**Results for lattice parameter c and density of crystals of space group Pmm2 that contain mercury**

The table lists the lattice parameter c and density of 10 crystals of space group Pmm2 that contain mercury, as calculated with PBEsol in the unnamed code.

| crystal | c (Å) | density (g/cm³) |
|---|---|---|
| Mg3HgTe3S | 6.19 | 4.63 |
| Cd3HgTe3S | 6.28 | 6.24 |
| CdHgSeS | 5.97 | 6.59 |
| ZnHgSeS | 5.81 | 6.61 |
| HgPbSeS | 6.38 | 6.81 |
| ZnHg3Te3S | 6.24 | 7.40 |
| Hg4SeS3 | 5.94 | 7.75 |
| HgPb3Te3S | 4.61 | 8.23 |
| Zr3Ag3Hg2 | 5.35 | 10.65 |
| AgAuHg2 | 5.18 | 15.61 |

Crystals with a larger lattice parameter c tend to have a lower density. An exception is found in HgPbSeS and Mg3HgTe3S: the lattice parameter c of HgPbSeS is larger (6.38 Å against 6.19 Å), yet its density is higher (6.81 g/cm³ against 4.63 g/cm³). For HgPbSeS a lattice parameter c of 6.38 Å was obtained, the largest in the set, and for HgPb3Te3S one of 4.61 Å, the smallest.